Calculations with vdW-DF-C09 in SIESTA were carried out for 8 crystals that contain oxygen, and the resulting density of states near the Fermi level and maximum atomic spin moment are tabulated below. Before the values were computed, the structures were relaxed with r2SCAN. The mean atomic mass is included for reference. It is fixed by the formula and does not come from the calculations.

| crystal | structure | DOS within 0.2 eV of the Fermi level (states/eV per atom) | mean atomic mass (u) | max. spin moment of an atom (μB) |
|---|---|---|---|---|
| Ba2ZrRuO6 | P4/mmm | 0.434 | 56.3 | 0.754 |
| SrZrVPbO6 | F-43m | 0.327 | 53.3 | 0.881 |
| SrRuO3 | I4/mcm | 0.592 | 47.3 | 1.006 |
| BaSrZrVO6 | F-43m | 0.326 | 46.3 | 0.881 |
| SrCaRu2O6 | Imm2 | 0.587 | 42.6 | 1.170 |
| SrMgZrVO6 | F-43m | 0.278 | 35.0 | 0.844 |
| Ti2FeNiO6 | R3 | 0.673 | 30.6 | 3.638 |
| CrO2 | P4_2/mnm | 0.249 | 28.0 | 2.006 |

Of the crystals listed, Ti2FeNiO6 has the largest maximum atomic spin moment (3.638 μB), while Ba2ZrRuO6 has the smallest maximum atomic spin moment (0.754 μB). If the crystals are compared pairwise, the one with the higher mean atomic mass mostly has the smaller maximum atomic spin moment.

An exception to this is found in SrRuO3 and SrMgZrVO6. The mean atomic mass of SrRuO3 is higher (47.3 u against 35.0 u), yet its maximum atomic spin moment is larger, at 1.006 μB compared with 0.844 μB. A mean maximum atomic spin moment of 0.956 μB is obtained for the 5 crystals that contain strontium, and one of 2.133 μB for the rest.